Calculated longitudinal speed of sound, transverse speed of sound and formation energy of crystals of space group Pmn2_1

Using UPET with PET-OMat-S, the longitudinal speed of sound, transverse speed of sound and formation energy were calculated for 12 crystals of space group Pmn2_1, and the results are gathered in the table. Note on the columns: the mean atomic mass is derived from the formula, not from the calculations.

| crystal | longitudinal speed of sound (km/s) | transverse speed of sound (km/s) | mean atomic mass (u) | formation energy (eV/atom) |
|---|---|---|---|---|
| Cs2SnPbI6 | 1.8 | 1.0 | 135 | −1.135 |
| ZrHfC | 5.6 | 3.2 | 94 | −0.646 |
| W3MoN4 | 6.2 | 3.1 | 88 | −0.264 |
| GaAlSb2 | 4.2 | 2.4 | 85 | −0.139 |
| NiPdGe2 | 4.6 | 2.3 | 78 | −0.329 |
| FeAuSi2 | 5.0 | 2.6 | 77 | −0.084 |
| TiPtSi2 | 5.2 | 2.5 | 75 | −0.584 |
| FeCoNiCu | 5.2 | 2.8 | 59 | 0.068 |
| Al2AsP | 6.7 | 3.8 | 40 | −0.551 |
| AlGaPN | 7.0 | 4.0 | 35 | −0.461 |
| CoNiB2 | 7.7 | 4.1 | 35 | −0.312 |
| GaAlN2 | 8.5 | 5.0 | 31 | −0.988 |

The longitudinal speed of sound and the transverse speed of sound tend to rise together, with a higher longitudinal speed of sound generally accompanied by a higher transverse speed of sound. W3MoN4 does not fit this tendency: its longitudinal speed of sound is higher than that of ZrHfC (6.2 km/s against 5.6 km/s), yet its transverse speed of sound is lower (3.1 km/s against 3.2 km/s). The transverse speed of sound spans from 1.0 km/s for Cs2SnPbI6 up to 5.0 km/s for GaAlN2. Splitting the table helps here: the 3 crystals that contain nitrogen average 4.0 km/s in transverse speed of sound, the remaining ones 2.7 km/s. As with any such study, the calculations do not show which of these crystals can be made, and some of them have only ever existed on paper.